Crystals that contain tin: shear modulus, Debye temperature and minimum optical phonon frequency

I run MACE-MPA-0 calculations in MACE for 13 crystals that contain tin, and the table shows the resulting shear modulus, Debye temperature and minimum optical phonon frequency.

\begin{tabular}{lrrrr}
\hline
crystal & structure & shear modulus (GPa) & elastic Debye temperature (K) & min. optical phonon at Γ (cm⁻¹) \\
\hline
Cd2SiSnO6 & Fm-3m & 26.71 & 296.4 & -275 \\
TiSnO3 & cubic perovskite & 78.69 & 531.7 & -196 \\
HfSnO3 & cubic perovskite & 71.31 & 408.8 & -159 \\
Ta3SnTe6 & P6\_3/mcm & 21.62 & 175.4 & 18 \\
In2Ag3Sn & P4/mmm & 4.83 & 91.4 & 21 \\
NbSn3S8 & R-3m & 21.93 & 266.1 & 42 \\
AuPdSn2 & P-31m & 21.31 & 173.6 & 46 \\
CoAg2Sn & Pmm2 & 25.10 & 211.2 & 52 \\
NiCu3Ag2Sn2 & Pm & 24.36 & 217.7 & 52 \\
ZnBeSn2As4 & I-42m & 28.32 & 267.8 & 72 \\
Li8SnPbO8 & Amm2 & 40.61 & 461.0 & 93 \\
Ge5SnN8 & R-3m & 128.33 & 661.9 & 125 \\
Be2SiSnP4 & I-4 & 46.83 & 474.4 & 131 \\
\hline
\end{tabular}

In this table, the minimum optical phonon frequency does not follow the Debye temperature in any clear way. In this table, a negative frequency stands for an imaginary one. Wherever a negative value shows up, the structure is not stable in this form. Whether all of these crystals can be made is not something these calculations show, and some exist only on paper.